**Crystals of space group Cc that contain oxygen: minimum optical phonon frequency, mean nearest-neighbour distance and maximum zone-centre phonon frequency without LO shift**

Listed below are the minimum optical phonon frequency, mean nearest-neighbour distance and maximum zone-centre phonon frequency without LO shift of 6 crystals of space group Cc that contain oxygen. All values were obtained from calculations with PET-OMat-S in UPET.

| crystal | min. optical phonon at Γ (cm⁻¹) | mean nearest-neighbour distance (Å) | max. phonon at Γ, no LO shift (cm⁻¹) |
|---|---|---|---|
| Li2VO3 | 156.68 | 1.9379 | 693 |
| NbVO5 | 117.05 | 1.8063 | 915 |
| Mg2VAlO6 | 86.28 | 1.8141 | 904 |
| WSnO5 | 83.28 | 1.9134 | 935 |
| Mg2ScVO6 | 83.06 | 1.9121 | 818 |
| YMg2VO6 | 17.10 | 1.9212 | 803 |

The smallest mean nearest-neighbour distance is obtained for NbVO5, with 1.8063 Å, and the largest for Li2VO3, with 1.9379 Å. As a rule, the crystals with the higher maximum zone-centre phonon frequency without LO shift are those with the smaller mean nearest-neighbour distance. An exception is found in WSnO5 and Mg2VAlO6: WSnO5 has the higher maximum zone-centre phonon frequency without LO shift of the two (935 cm⁻¹ against 904 cm⁻¹), yet its mean nearest-neighbour distance is larger than that of Mg2VAlO6 (1.9134 Å against 1.8141 Å).